Below are 10 crystals that contain silver. Their volume per atom, density and band gap come from calculations with HSE06, run in VASP. The mean atomic mass is not a calculated result. It follows directly from the formula of each crystal.

\begin{tabular}{lrrrrr}
\hline
crystal & structure & volume per atom (Å³) & mean atomic mass (u) & density (g/cm³) & band gap (eV) \\
\hline
AlAgS2 & R-3m & 19.72 & 50 & 4.2 & 2.68 \\
ZnCuAgSnS4 & I-4 & 21.63 & 60 & 4.6 & 1.26 \\
Mg2AlAgS4 & I-42m & 22.01 & 39 & 2.9 & 3.55 \\
ScGaAg2S4 & I-42m & 23.04 & 57 & 4.1 & 2.54 \\
CdAg2GeS4 & Pmn2\_1 & 23.23 & 66 & 4.7 & 1.82 \\
Mg2InAgS4 & I-42m & 23.65 & 50 & 3.5 & 2.87 \\
AlAgSe2 & P-4m2 & 24.73 & 73 & 4.9 & 1.83 \\
TaCuAg2Te4 & P-42m & 31.74 & 121 & 6.3 & 1.89 \\
AgInTe2 & I-42d & 34.19 & 119 & 5.8 & 0.99 \\
CdAg2I4 & I-42m & 40.02 & 119 & 5.0 & 2.95 \\
\hline
\end{tabular}

The density is highest for TaCuAg2Te4 (6.3 g/cm³) and lowest for Mg2AlAgS4 (2.9 g/cm³). On the whole, a higher mean atomic mass goes with a higher density in this table. A few crystals may not follow this. The tendency does not hold everywhere. Take ScGaAg2S4 and AlAgS2. The mean atomic mass of ScGaAg2S4 is 57 u and that of AlAgS2 is 50 u, so ScGaAg2S4 has the higher mean atomic mass. Even so, the density of ScGaAg2S4 is lower than that of AlAgS2, 4.1 g/cm³ compared with 4.2 g/cm³. We can compute density directly. Take the mean atomic mass in u, divide it by the volume per atom in Å³, and multiply by 1.6605. The result is in g/cm³. Averaged over the 6 crystals that contain sulfur, the density is 4.0 g/cm³. Averaged over all other crystals, it is 5.5 g/cm³.

Calculations of this kind do not show whether all of these crystals can be made. Some of them exist only on paper.